### Maximum gap near the Fermi level, change in volume per atom and distance to the site's neighbours of point defects in crystals that contain chlorine

Calculated maximum gap near the Fermi level, change in volume per atom and distance to the site's neighbours are given for 11 point defects in crystals that contain chlorine. The calculations were done with LDA in VASP.

<table>
<tr><th>crystal</th><th>crystal structure</th><th>defect</th><th>max. gap near the Fermi level (eV)</th><th>change in volume (%)</th><th>mean distance to neighbours (Å)</th></tr>
<tr><td>CsCl</td><td>Cmmm</td><td>6.25% S, −3% biaxial strain in the (110) plane</td><td>3.7</td><td>0.5</td><td>3.6378</td></tr>
<tr><td>Cs4BrCl3</td><td>Pmmm</td><td>Se-doped, cell of 32 atoms</td><td>3.5</td><td>0.0</td><td>3.5312</td></tr>
<tr><td>BaCaCl2F2</td><td>P4mm</td><td>12.5% S</td><td>3.7</td><td>0.3</td><td>3.3283</td></tr>
<tr><td>K2BrCl</td><td>R-3m</td><td>25% Se</td><td>3.4</td><td>2.4</td><td>3.1637</td></tr>
<tr><td>RbKCl2</td><td>P4/mmm</td><td>Ba-doped, cell of 32 atoms</td><td>4.8</td><td>0.5</td><td>3.0940</td></tr>
<tr><td>LiAgCl2</td><td>I4_1/amd</td><td>Hg-doped, cell of 32 atoms</td><td>0.3</td><td>2.5</td><td>2.8333</td></tr>
<tr><td>CaLi6Cl8</td><td>Fm-3m</td><td>Cd-doped, cell of 30 atoms</td><td>3.6</td><td>5.0</td><td>2.7712</td></tr>
<tr><td>Li5Br2Cl3</td><td>R-3m</td><td>I-doped, cell of 40 atoms</td><td>4.5</td><td>1.9</td><td>2.7338</td></tr>
<tr><td>Cs2TeCl6</td><td>Fm-3m</td><td>Bi-doped, cell of 36 atoms</td><td>2.1</td><td>-0.2</td><td>2.6158</td></tr>
<tr><td>CuCl</td><td>Pa-3</td><td>Br-doped, cell of 32 atoms</td><td>0.5</td><td>1.1</td><td>2.4185</td></tr>
<tr><td>CaClF</td><td>P4/nmm</td><td>12.5% O, +0.75% biaxial strain in the (001) plane</td><td>4.8</td><td>-0.2</td><td>2.2813</td></tr>
</table>

At the top of the range in distance to the site's neighbours stands CsCl with 6.25% S, with 3.6378 Å. At the bottom stands CaClF with 12.5% O, with 2.2813 Å. The distance to the site's neighbours and the change in volume per atom are not related in any clear way here. The crystals that contain caesium number 3. A mean distance to the site's neighbours of 3.2616 Å is found for them, against 2.8280 Å for the rest.